We ran SevenNet-0 calculations in SevenNet 0.13.0 on 8 crystals that contain vanadium, and the table shows the resulting density, formation energy and mean nearest-neighbour distance. Note on the columns: the mean atomic mass follows from the formula alone and does not depend on the calculations.

```json
[
  {"crystal": "TiV2W", "structure": "Heusler", "density (g/cm³)": 9.336, "formation energy (eV/atom)": -0.1372, "mean nearest-neighbour distance (Å)": 2.68, "mean atomic mass (u)": 83},
  {"crystal": "ZrVMn", "structure": "Imma", "density (g/cm³)": 7.053, "formation energy (eV/atom)": -0.1524, "mean nearest-neighbour distance (Å)": 2.65, "mean atomic mass (u)": 66},
  {"crystal": "VSiGe", "structure": "I4mm", "density (g/cm³)": 6.107, "formation energy (eV/atom)": -0.2584, "mean nearest-neighbour distance (Å)": 2.61, "mean atomic mass (u)": 51},
  {"crystal": "VFe", "structure": "CsCl type", "density (g/cm³)": 7.382, "formation energy (eV/atom)": -0.1974, "mean nearest-neighbour distance (Å)": 2.50, "mean atomic mass (u)": 53},
  {"crystal": "VFeCoSi", "structure": "F-43m", "density (g/cm³)": 7.098, "formation energy (eV/atom)": -0.4917, "mean nearest-neighbour distance (Å)": 2.45, "mean atomic mass (u)": 48},
  {"crystal": "VNiSi", "structure": "half-Heusler", "density (g/cm³)": 5.610, "formation energy (eV/atom)": -0.3364, "mean nearest-neighbour distance (Å)": 2.37, "mean atomic mass (u)": 46},
  {"crystal": "ZrVC2", "structure": "R-3m", "density (g/cm³)": 6.270, "formation energy (eV/atom)": -0.5860, "mean nearest-neighbour distance (Å)": 2.19, "mean atomic mass (u)": 42},
  {"crystal": "VH", "structure": "rock salt", "density (g/cm³)": 5.622, "formation energy (eV/atom)": -0.2107, "mean nearest-neighbour distance (Å)": 1.97, "mean atomic mass (u)": 26}
]
```

There is a general tendency for the mean atomic mass to be higher in crystals whose formation energy is higher, with some exceptions. VH and VFeCoSi break the pattern: VH has the higher formation energy of the two (−0.2107 eV/atom versus −0.4917 eV/atom), and still its mean atomic mass (26 u) is lower than that of VFeCoSi (48 u). The formation energy ranges from −0.5860 eV/atom for ZrVC2 up to −0.1372 eV/atom for TiV2W.